**Density and c-axis product of resistivity and mean free path for a set of crystals of two elements**

Calculations with PBEsol in the unnamed plane-wave code supply the density and c-axis product of resistivity and mean free path of 9 crystals of two elements, and these values make up the table below.

| crystal | structure | density (g/cm³) | c-axis product of resistivity and mean free path (×10⁻¹⁶ Ω m²) |
|---|---|---|---|
| TiAs | NiAs type | 6.0 | 8.989 |
| LaTe | NiAs type | 6.6 | 14.281 |
| Lu3N2 | R-3m | 11.4 | 58.603 |
| AuIr | WC type | 20.8 | 5.044 |
| ZrAs | wurtzite | 5.3 | 10.711 |
| ZrC2 | P6/mmm | 6.8 | 8.134 |
| PtRu5 | R32 | 14.3 | 5.466 |
| CuPt | NiAs type | 14.5 | 6.639 |
| AlAu2 | I4/mcm | 13.2 | 9.128 |

The c-axis product of resistivity and mean free path ranges from 5.044 ×10⁻¹⁶ Ω m² for AuIr to 58.603 ×10⁻¹⁶ Ω m² for Lu3N2. A general tendency may be observed here: the higher the density, the smaller, as a rule, the c-axis product of resistivity and mean free path. One exception is Lu3N2. Its density of 11.4 g/cm³ exceeds the 6.0 g/cm³ of TiAs, while its c-axis product of resistivity and mean free path, at 58.603 ×10⁻¹⁶ Ω m², is larger than that of TiAs, at 8.989 ×10⁻¹⁶ Ω m².